## Tabulated mean nearest-neighbour distance and density of crystals of space group I4/m that contain selenium

The table below lists the mean nearest-neighbour distance and density of 12 crystals of space group I4/m that contain selenium, as calculated with PET-OMat-S in UPET. Unlike the other columns, the mean atomic mass derives from the chemical formula alone.

```json
[
  {"crystal": "Hf5Se4", "mean nearest-neighbour distance (Å)": 2.76, "mean atomic mass (u)": 134.3, "density (g/cm³)": 10.5},
  {"crystal": "Nb5Se4", "mean nearest-neighbour distance (Å)": 2.67, "mean atomic mass (u)": 86.7, "density (g/cm³)": 7.5},
  {"crystal": "Ag4TeSe5", "mean nearest-neighbour distance (Å)": 2.73, "mean atomic mass (u)": 95.4, "density (g/cm³)": 7.1},
  {"crystal": "Ba2CuWSe6", "mean nearest-neighbour distance (Å)": 2.68, "mean atomic mass (u)": 99.6, "density (g/cm³)": 6.2},
  {"crystal": "Ba2CuMoSe6", "mean nearest-neighbour distance (Å)": 2.68, "mean atomic mass (u)": 90.8, "density (g/cm³)": 5.7},
  {"crystal": "Ti5Se4", "mean nearest-neighbour distance (Å)": 2.61, "mean atomic mass (u)": 61.7, "density (g/cm³)": 5.6},
  {"crystal": "Ba2CuTeSe6", "mean nearest-neighbour distance (Å)": 2.73, "mean atomic mass (u)": 94.0, "density (g/cm³)": 5.3},
  {"crystal": "Sc5As4Se", "mean nearest-neighbour distance (Å)": 2.71, "mean atomic mass (u)": 60.3, "density (g/cm³)": 4.9},
  {"crystal": "Al2TeSe4", "mean nearest-neighbour distance (Å)": 2.49, "mean atomic mass (u)": 71.1, "density (g/cm³)": 4.1},
  {"crystal": "In6Te2SeS12", "mean nearest-neighbour distance (Å)": 2.54, "mean atomic mass (u)": 67.0, "density (g/cm³)": 4.0},
  {"crystal": "In6TeSe2S12", "mean nearest-neighbour distance (Å)": 2.53, "mean atomic mass (u)": 64.7, "density (g/cm³)": 4.0},
  {"crystal": "In2SeS4", "mean nearest-neighbour distance (Å)": 2.53, "mean atomic mass (u)": 62.4, "density (g/cm³)": 3.9}
]
```

A tendency is apparent: where the density is higher, the mean nearest-neighbour distance is usually larger as well. This does not hold for Nb5Se4 and Ba2CuTeSe6. The density is 7.5 g/cm³ for Nb5Se4 and 5.3 g/cm³ for Ba2CuTeSe6, whereas the mean nearest-neighbour distance is 2.67 Å for Nb5Se4 and 2.73 Å for Ba2CuTeSe6, so that the mean nearest-neighbour distance of Nb5Se4 is smaller. The mean nearest-neighbour distance ranges from 2.49 Å for Al2TeSe4 to 2.76 Å for Hf5Se4.

It should be kept in mind that these calculations do not show whether every crystal listed can be made. Some are known only on paper.